The table below gives the minimum direct gaps of 13 crystals that contain oxygen, calculated with MS2 in GPAW. The geometries used here are not relaxed with the same method as the properties. They come from an earlier relaxation with r2SCAN. Unlike the other columns, the mean atomic mass is taken from the formula rather than from the calculations.

| crystal | structure | mean atomic mass (u) | minimum direct gap (eV) |
|---|---|---|---|
| Li2O | antifluorite | 10 | 5.8 |
| CO2 | P6_222 | 15 | 7.2 |
| KPH2SO3 | Cm | 19 | 5.4 |
| TiO2 | fluorite | 27 | 2.2 |
| SiGeO4 | Cmmm | 27 | 3.6 |
| SiGeO4 | P321 | 27 | 4.4 |
| SrV2O6 | Fm-3m | 32 | 0.2 |
| LaSc2AlO6 | P-3m1 | 35 | 3.5 |
| TaVO5 | P2/m | 45 | 1.7 |
| GaIn3O6 | R3 | 51 | 1.7 |
| Cs2K3NaTeO2 | P-4m2 | 63 | 0.4 |
| LuTaO4 | P-4m2 | 70 | 2.9 |
| WPbO4 | I4_1/a | 76 | 3.4 |

Taken as a whole, the table suggests that a lower mean atomic mass usually accompanies a larger minimum direct gap. One departure from the trend involves WPbO4 and SrV2O6. The minimum direct gap is 3.4 eV for WPbO4 and 0.2 eV for SrV2O6, whereas the mean atomic mass is 76 u and 32 u respectively, so the mean atomic mass of WPbO4 is higher despite its larger minimum direct gap. The largest minimum direct gap in the table belongs to CO2 (7.2 eV). The smallest minimum direct gap belongs to SrV2O6 (0.2 eV).